Films that contain platinum: density of states near the Fermi level and mean nearest-neighbour distance

Calculations with PBE in GPAW 26.7.0 provide the density of states near the Fermi level and mean nearest-neighbour distance of 16 films that contain platinum, which are given in the table below.

```
crystal         crystal structure                     film  DOS within 0.2 eV of the Fermi level (states/eV per atom)  mean nearest-neighbour distance (Å)
PtSi(010)                    Pnma                    5.5 Å                                                      0.398                               2.4032
AlCuPt(010)                  Ima2                    6.5 Å                                                      0.414                               2.4189
NiPtGe2(010)               Pmc2_1                   18.2 Å                                                      0.447                               2.4204
PdPtSi2(010)               Pmc2_1                   18.2 Å                                                      0.432                               2.4321
PdPtSiGe(010)              Pmc2_1                   18.5 Å                                                      0.401                               2.4460
Pt2SiGe(100)                 Pmma                    5.0 Å                                                      0.169                               2.4641
TiPtSiGe(010)              Pmc2_1                    6.5 Å                                                      0.623                               2.4853
TiPtSi2(010)               Pmc2_1                   13.3 Å                                                      0.512                               2.4945
PtGe2(010)                   Pnnm                   12.6 Å                                                      0.445                               2.5110
PtTeSe(11-20)               P-3m1                    7.8 Å                                                      0.575                               2.5556
Cu2PdPt(010)                 C2/m                    6.8 Å                                                      0.659                               2.5881
CuPtSn2(010)                 Pnnm                    3.6 Å                                                      0.444                               2.6520
VPt2(001)                       –  13 Å, Pt at the surface                                                      1.167                               2.7045
PtIr(111)                       –   9 Å, Ir at the surface                                                      1.971                               2.7270
PdPt3Bi8(0001)                R-3                   11.7 Å                                                      0.537                               2.7723
BaPtSb(11-20)               P-6m2                    9.2 Å                                                      0.836                               2.8689
```

BaPtSb(11-20) shows the largest mean nearest-neighbour distance in the table (2.8689 Å), while the smallest belongs to PtSi(010) (2.4032 Å). In general, a higher density of states near the Fermi level goes together with a larger mean nearest-neighbour distance. TiPtSiGe(010) and CuPtSn2(010) form an exception: with density of states near the Fermi level values of 0.623 states/eV per atom and 0.444 states/eV per atom, the mean nearest-neighbour distance of TiPtSiGe(010) (2.4853 Å) is smaller than that of CuPtSn2(010) (2.6520 Å).